Listed below are the distance to the site's neighbours and change in volume per atom of 12 point defects in crystals that contain sulfur, as calculated with SevenNet-l3i5+D3(BJ) using SevenNet.

| crystal | crystal structure | defect | mean distance to neighbours (Å) | change in volume (%) |
|---|---|---|---|---|
| Li2CdSnS4 | Pmn2_1 | Cl-doped, cell of 32 atoms | 2.589 | 1.2 |
| WMo3S8 | Pmm2 | P-doped, cell of 24 atoms | 2.415 | -0.1 |
| AlPS4 | P222 | Br-doped, cell of 24 atoms | 2.693 | 2.4 |
| MnCd2S3 | P3m1 | 5.56% In | 2.487 | 0.0 |
| Al4TeSeS2 | P3m1 | P-doped, cell of 32 atoms | 2.312 | 1.1 |
| WMoTe2S2 | P3m1 | Bi-doped, cell of 24 atoms | 2.973 | 1.7 |
| HgS | zinc blende | 3.7% Pb | 2.776 | 1.0 |
| MoSeS | Cm | Cr-doped, cell of 24 atoms | 2.404 | -0.5 |
| GaIn3S4 | P3m1 | Sn-doped, cell of 32 atoms | 2.632 | 0.0 |
| ZrSn3S8 | C2/m | 6.25% Sb | 2.755 | 5.8 |
| In2SeS | P-6m2 | 6.25% Si, +0.8% biaxial strain in the (0001) plane | 2.434 | -0.6 |
| Hf2TeSeS2 | Pm | Y-doped, cell of 24 atoms | 2.842 | 1.9 |

In general, a larger change in volume per atom is accompanied by a larger distance to the site's neighbours. One deviation from the trend is found when P-doped Al4TeSeS2 is compared with In2SeS with 6.25% Si: with a larger change in volume per atom (1.1 % against -0.6 %), P-doped Al4TeSeS2 nevertheless has a distance to the site's neighbours that is smaller (2.312 Å against 2.434 Å). Another deviation is observed for ZrSn3S8 with 6.25% Sb and Bi-doped WMoTe2S2. The larger change in volume per atom is obtained for ZrSn3S8 with 6.25% Sb (5.8 %, against 1.7 % for Bi-doped WMoTe2S2), but the distance to the site's neighbours of ZrSn3S8 with 6.25% Sb, 2.755 Å, is smaller than the value of 2.973 Å obtained for Bi-doped WMoTe2S2. The change in volume per atom ranges from -0.6 % for In2SeS with 6.25% Si to 5.8 % for ZrSn3S8 with 6.25% Sb.